Crystals that contain aluminium: calculated volume per atom, estimated Vickers hardness, transverse speed of sound and bulk modulus

We calculated the volume per atom, estimated Vickers hardness, transverse speed of sound and bulk modulus of 15 crystals that contain aluminium with PET-MAD-S 1.6+D3(BJ) in UPET. The results are collected in the table below.

\begin{tabular}{lrrrrr}
\hline
crystal & structure & volume per atom (Å³) & estimated Vickers hardness (GPa) & transverse speed of sound (km/s) & bulk modulus (GPa) \\
\hline
AlGaIn6Sb6P2 & Imm2 & 30.5 & 3.47 & 2.069 & 50.33 \\
AlInSbAs & P3m1 & 28.5 & 3.88 & 2.281 & 55.21 \\
Al4GaSb5 & R3m & 29.0 & 4.03 & 2.432 & 52.25 \\
Al2In2SbAs2P & Pm & 26.0 & 4.60 & 2.552 & 60.88 \\
AlGaIn2As4 & Pmm2 & 25.1 & 4.80 & 2.479 & 62.59 \\
AlIn2AsP2 & Cm & 24.4 & 5.04 & 2.733 & 68.12 \\
Al2SbAs & P-4m2 & 25.7 & 5.05 & 2.876 & 59.76 \\
Al4SbAs3 & R3m & 24.1 & 5.43 & 3.033 & 64.90 \\
Al6Sb2As3P & Pmm2 & 24.2 & 5.61 & 3.132 & 65.21 \\
Al6SbAs4P & C222 & 23.2 & 5.89 & 3.261 & 67.57 \\
Al3AsP2 & Cm & 21.0 & 6.91 & 3.995 & 79.16 \\
Al4GaAsP4 & R3m & 20.6 & 7.06 & 3.928 & 79.43 \\
Al2Ga2InN5 & Cm & 11.6 & 15.91 & 4.413 & 189.92 \\
Al5GaN6 & P31m & 10.5 & 18.83 & 5.717 & 197.67 \\
Al3GaB2N6 & P1 & 8.7 & 24.45 & 6.313 & 250.83 \\
\hline
\end{tabular}

Of all crystals in the table, Al3GaB2N6 has the highest transverse speed of sound and AlGaIn6Sb6P2 the lowest. In general, the transverse speed of sound is higher where the estimated Vickers hardness is higher, although there are exceptions. The tendency does not hold for AlGaIn2As4 and Al2In2SbAs2P. For AlGaIn2As4, the estimated Vickers hardness is 4.80 GPa and the transverse speed of sound is 2.479 km/s. For Al2In2SbAs2P, they are 4.60 GPa and 2.552 km/s. So AlGaIn2As4 has the higher estimated Vickers hardness but the lower transverse speed of sound. The 3 crystals that contain nitrogen have a mean transverse speed of sound of 5.481 km/s. The mean for the other crystals is 2.898 km/s.